The table below lists the elastic constant C44 and elastic constant C11 of 15 crystals of space group P4/mmm, all calculated with PET-OMAD-S in UPET 0.3.1.

```
crystal     C44 (GPa)  C11 (GPa)
GaAlN2            236        510
TaNbRh6           183        481
HfNbC2            123        460
ZrHfN2            106        437
LiCdPt6            95        265
Zn2CuAg            74        133
Sr2ScAsO6          68        290
Sc2GaAg            59        146
GaPt6As            56        269
Nb2SiN             51        309
InAg6Si            31        119
NaLiAl2Se4         29        123
LuYTl6             22         64
Cs2YAgI6            3         42
RbN3                1         30
```

Comparing the columns, crystals with a higher elastic constant C44 mostly have a higher elastic constant C11 as well. Compare Zn2CuAg and Nb2SiN. Zn2CuAg has the higher elastic constant C44, 74 GPa against 51 GPa. But its elastic constant C11, 133 GPa, is lower than the 309 GPa of Nb2SiN. Likewise, compare LiCdPt6 with Sr2ScAsO6. Although LiCdPt6 has the higher elastic constant C44 of the two (95 GPa against 68 GPa), its elastic constant C11 is lower (265 GPa against 290 GPa).